Calculated distance to the site's neighbours, substitution energy and change in volume per atom of point defects in crystals that contain sulfur

The following values are calculated, not measured: distance to the site's neighbours, substitution energy and change in volume per atom for 15 point defects in crystals that contain sulfur, obtained with PBE+D3(BJ) in GPAW 26.7.0.

| crystal | crystal structure | defect | mean distance to neighbours (Å) | substitution energy (eV) | change in volume (%) |
|---|---|---|---|---|---|
| WMoTeS3 | P3m1 | Bi-doped, cell of 36 atoms | 2.8982 | 4.56 | 2.819 |
| ZrSnS4 | P2/m | Te-doped, cell of 24 atoms | 2.9349 | 1.05 | 2.489 |
| Hf2Se3S | P3m1 | Bi-doped, cell of 24 atoms | 2.9874 | 3.36 | 2.213 |
| MoS2 | P6_3/mmc | Bi-doped, +3.6% biaxial strain in the (0001) plane, cell of 24 atoms | 2.8572 | 2.32 | 2.180 |
| TiS2 | CdI2 type | Ta-doped, cell of 27 atoms | 2.4386 | 0.61 | 0.871 |
| Mo2Se3S | P-6m2 | Cl-doped, cell of 36 atoms | 2.5261 | 1.23 | 0.549 |
| Mo2SeS3 | P-6m2 | Nb-doped, cell of 36 atoms | 2.4903 | -0.42 | 0.233 |
| WSeS | P6_3mc | Br-doped, cell of 24 atoms | 2.6331 | 1.35 | 0.076 |
| TiSn2S6 | C2/m | Bi-doped, cell of 27 atoms | 2.7308 | 1.08 | 0.038 |
| TiSn3Se4S4 | P3m1 | Sb-doped, cell of 36 atoms | 2.7174 | 0.73 | 0.006 |
| Hf5Se4S6 | P3m1 | Zr-doped, cell of 45 atoms | 2.5645 | 0.03 | -0.007 |
| NbWSe2S2 | P-6m2 | Mo-doped, cell of 24 atoms | 2.4362 | -0.19 | -0.035 |
| PtSeS | P3m1 | Al-doped, cell of 24 atoms | 2.5235 | -0.90 | -1.391 |
| HfTiSe2S2 | Pm | As-doped, cell of 24 atoms | 2.5943 | 1.73 | -1.726 |
| MoSnS4 | P-6m2 | Cu-doped, cell of 24 atoms | 2.4261 | 0.99 | -3.573 |

The largest distance to the site's neighbours in the table belongs to Bi-doped Hf2Se3S (2.9874 Å), and the smallest to Cu-doped MoSnS4 (2.4261 Å). As a rule, though not without exceptions, a higher substitution energy goes together with a larger distance to the site's neighbours in this table. Compare Cl-doped Mo2Se3S with Sb-doped TiSn3Se4S4. The substitution energy is 1.23 eV for Cl-doped Mo2Se3S and 0.73 eV for Sb-doped TiSn3Se4S4, so it is higher for Cl-doped Mo2Se3S, yet the distance to the site's neighbours of Cl-doped Mo2Se3S, 2.5261 Å, is smaller than the 2.7174 Å of Sb-doped TiSn3Se4S4. The defect energies are for neutral defects, with atoms exchanged against the pure elements.